Using PBE as implemented in GPAW, the maximum gap near the Fermi level and maximum atomic spin moment were calculated for 9 point defects in crystals that contain oxygen. The results are shown below. The crystal structures used here had been relaxed beforehand with PBEsol.

| crystal | crystal structure | defect | max. gap near the Fermi level (eV) | max. spin moment of an atom (μB) |
|---|---|---|---|---|
| Si2SnO6 | C2 | Sn vacancy, cell of 35 atoms | 2.3 | 0.48 |
| SiO2 | C2 | As-doped, cell of 24 atoms | 2.4 | 0.32 |
| MgSe2O5 | Pbcn | In-doped, cell of 32 atoms | 2.6 | 0.17 |
| AlGaO3 | R32 | 12.5% Ge | 3.0 | 0.24 |
| La3YO6 | Cm | 8.33% N | 3.1 | 0.24 |
| LiBrO4 | – | S-doped, sheet, cell of 24 atoms | 3.2 | 0.15 |
| Hf3TiO8 | I-42m | Ta-doped, cell of 24 atoms | 3.3 | 0.36 |
| ZnCO3 | R-3c | Zn vacancy, cell of 39 atoms | 3.9 | 0.07 |
| BaZrB2O6 | R-3 | In-doped, cell of 40 atoms | 4.3 | 0.04 |

Crystals with a larger maximum gap near the Fermi level mostly have a smaller maximum atomic spin moment. A case that runs against it is Ta-doped Hf3TiO8, whose maximum gap near the Fermi level of 3.3 eV exceeds the 2.6 eV of In-doped MgSe2O5, while its maximum atomic spin moment of 0.36 μB is larger than the value for In-doped MgSe2O5, 0.17 μB. The maximum atomic spin moment ranges from 0.04 μB for In-doped BaZrB2O6 up to 0.48 μB for the Sn vacancy in Si2SnO6.